## Crystals of space group C2 and their calculated band gaps

The following table contains band gaps for 9 crystals of space group C2. The values were calculated with VASP at the LDA level. Prior to these calculations, all structures were relaxed using PBEsol. No calculation is required for the mean atomic mass, which is determined by the formula.

```json
[
  {"crystal": "RhRu", "band gap (eV)": 0.0, "mean atomic mass (u)": 102},
  {"crystal": "ZrPtSi2Ge2", "band gap (eV)": 0.0, "mean atomic mass (u)": 81},
  {"crystal": "TiNiSi2Ge2", "band gap (eV)": 0.0, "mean atomic mass (u)": 51},
  {"crystal": "LuScGe2O7", "band gap (eV)": 4.0, "mean atomic mass (u)": 43},
  {"crystal": "GeO2", "band gap (eV)": 3.4, "mean atomic mass (u)": 35},
  {"crystal": "Ti2SnO6", "band gap (eV)": 3.6, "mean atomic mass (u)": 34},
  {"crystal": "MgZn2CdSi2O8", "band gap (eV)": 2.6, "mean atomic mass (u)": 32},
  {"crystal": "SiO2", "band gap (eV)": 5.5, "mean atomic mass (u)": 20},
  {"crystal": "CO2", "band gap (eV)": 7.5, "mean atomic mass (u)": 15}
]
```

Crystals with a higher mean atomic mass tend to have a smaller band gap. This tendency is not followed by LuScGe2O7 and MgZn2CdSi2O8. Although LuScGe2O7 has the higher mean atomic mass (43 u against 32 u), its band gap is larger (4.0 eV against 2.6 eV). The series CO2 7.5 eV, SiO2 5.5 eV, GeO2 3.4 eV differs only in one element, taken successively further down its group. The band gap decreases at every step. Averaged over the 6 crystals that contain oxygen, the band gap is 4.4 eV. For the other crystals the average is 0.0 eV.